Table of elastic constant C12, density and longitudinal speed of sound for crystals of space group P4/mmm

The following table gives elastic constant C12, density and longitudinal speed of sound for 11 crystals of space group P4/mmm. Each value is a calculated one. The method is SevenNet-l3i5, and the program is SevenNet 0.13.0.

| crystal | C12 (GPa) | density (g/cm³) | longitudinal speed of sound (km/s) |
|---|---|---|---|
| NiRuGe2 | 187 | 9.5 | 4.5 |
| HfV3N4 | 389 | 8.4 | 7.3 |
| LaGa2BiO6 | 139 | 8.1 | 6.0 |
| YCd4AsO4 | 72 | 6.5 | 4.3 |
| GeSnTe2 | 50 | 6.1 | 3.7 |
| Ba2TiVO6 | 133 | 6.0 | 6.4 |
| LaYAl2O6 | 143 | 5.9 | 7.7 |
| FeSi2 | 160 | 4.9 | 7.5 |
| RbLaSn2S6 | 41 | 4.3 | 4.5 |
| NbSeF2 | 6 | 4.1 | 6.1 |
| Mg2TeS | 34 | 3.9 | 5.0 |

- The elastic constant C12 ranges from 6 GPa for NbSeF2 to 389 GPa for HfV3N4.
- Crystals with a higher density mostly have a higher elastic constant C12 as well.
- YCd4AsO4 and FeSi2 go against this trend. YCd4AsO4 has the higher density of the two, 6.5 g/cm³ against 4.9 g/cm³. Yet its elastic constant C12 is lower: 72 GPa against 160 GPa.
- GeSnTe2 and LaYAl2O6 also break the trend. GeSnTe2 has the higher density, 6.1 g/cm³ compared with 5.9 g/cm³. But its elastic constant C12, 50 GPa, is lower than the 143 GPa of LaYAl2O6.